# Crystals of space group P3m1: transverse speed of sound and elastic constant C44

SIESTA 5.4.2 calculations at the LDA level were carried out for 12 crystals of space group P3m1, and the resulting transverse speed of sound and elastic constant C44 are tabulated below. Mean atomic masses are obtained from the formulas alone and were not calculated.

| crystal | mean atomic mass (u) | transverse speed of sound (km/s) | C44 (GPa) |
|---|---|---|---|
| MgBeO2 | 16.3 | 4.3 | 45.0 |
| Al2PN | 24.7 | 4.5 | 49.8 |
| ZnCdO2 | 52.4 | 1.9 | 18.2 |
| ZnGeSe | 72.3 | 2.4 | 50.2 |
| Ga2InAs2P | 72.5 | 2.7 | 34.9 |
| Zn2TeS | 72.6 | 2.2 | 20.5 |
| MgCd2Se3 | 81.0 | 1.7 | 12.4 |
| Cd3TeS2 | 88.2 | 1.6 | 12.0 |
| MgCdHgSe3 | 95.7 | 1.5 | 11.1 |
| Ga2InSb3 | 103.3 | 2.1 | 24.0 |
| GaInSb2 | 107.0 | 2.1 | 20.7 |
| Hg3SeS2 | 124.1 | 1.2 | 9.5 |

The elastic constant C44 ranges from 9.5 GPa for Hg3SeS2 to 50.2 GPa for ZnGeSe. Crystals with a higher elastic constant C44 tend to have a higher transverse speed of sound as well. This tendency is not followed by ZnGeSe and MgBeO2. Although ZnGeSe has the higher elastic constant C44 (50.2 GPa against 45.0 GPa), its transverse speed of sound is lower (2.4 km/s against 4.3 km/s). Although Al2PN and ZnGeSe have almost equal elastic constants C44, 49.8 GPa and 50.2 GPa, their transverse speeds of sound are clearly different, at 4.5 km/s and 2.4 km/s. Averaged over the 4 crystals that contain cadmium, the elastic constant C44 is 13.4 GPa. For the other crystals the average is 31.8 GPa.